**Elastic constant C33 and elastic constant C13 of crystals of three elements**

The 16 crystals of three elements in the table below were treated with LDA in VASP, and their calculated elastic constant C33 and elastic constant C13 are listed.

| crystal | C33 (GPa) | C13 (GPa) |
|---|---|---|
| Na2MgZn (P6_3/mmc) | 28.7 | 15.64 |
| BiPS4 (I-4) | 34.3 | 30.50 |
| Rb3ICl2 (P-6m2) | 37.1 | 13.75 |
| InPS4 (I-4) | 40.0 | 25.99 |
| ZnHg3Te4 (P-4m2) | 62.4 | 42.29 |
| CsYTe2 (R-3m) | 62.7 | 23.09 |
| Al2InSb3 (I-4m2) | 76.1 | 40.54 |
| YAgSe2 (P3m1) | 98.3 | 52.78 |
| In2AsP (P3m1) | 125.6 | 35.55 |
| Ga3SbAs2 (P3m1) | 136.0 | 33.16 |
| CaBe2As2 (P-3m1) | 155.7 | 37.73 |
| LuTaO4 (I-4m2) | 214.9 | 137.22 |
| AlBP2 (R3m) | 291.5 | 54.98 |
| Sc2AlN3 (P-3m1) | 504.8 | 108.62 |
| AlAgO2 (R-3m) | 550.2 | 84.42 |
| ZrHfN2 (P4/mmm) | 657.1 | 112.55 |

- The highest elastic constant C13 in the table is that of LuTaO4 (137.22 GPa), and the lowest is that of Rb3ICl2 (13.75 GPa).
- In general, the elastic constant C13 tends to be higher where the elastic constant C33 is higher.
- This tendency is not without exceptions. Ga3SbAs2 has a higher elastic constant C33 than ZnHg3Te4 (136.0 GPa against 62.4 GPa), yet its elastic constant C13 is lower (33.16 GPa against 42.29 GPa).